Calculated bulk modulus and volume per atom of crystals that contain gold

In what follows, 9 crystals that contain gold are compared by their bulk modulus and volume per atom, all calculated with MACE-MPA-0 in MACE.

| crystal | structure | bulk modulus (GPa) | volume per atom (Å³) |
|---|---|---|---|
| Ga4In2Au3 | P-3m1 | 60.8 | 21.61 |
| Zr4CuAuSe8 | F-43m | 68.6 | 24.54 |
| Zr2AuSe4 | spinel | 72.5 | 25.45 |
| InCu3Au3Sn5 | P3m1 | 69.3 | 21.59 |
| Ni2AuSb | Heusler | 137.4 | 15.11 |
| In3Ni5AgAu7 | Amm2 | 115.5 | 16.55 |
| Rb2KAuO | P4/mmm | 15.3 | 32.56 |
| CoAuSiGe | Pmn2_1 | 121.3 | 15.03 |
| Ag2AuSn | Amm2 | 70.5 | 19.55 |

The volume per atom ranges from 15.03 Å³ for CoAuSiGe to 32.56 Å³ for Rb2KAuO. Broadly, the volume per atom and the bulk modulus move in opposite directions, with some exceptions. For Zr2AuSe4, the volume per atom of 25.45 Å³ exceeds the 21.61 Å³ of Ga4In2Au3, yet its bulk modulus is higher, 72.5 GPa against 60.8 GPa, contrary to the trend.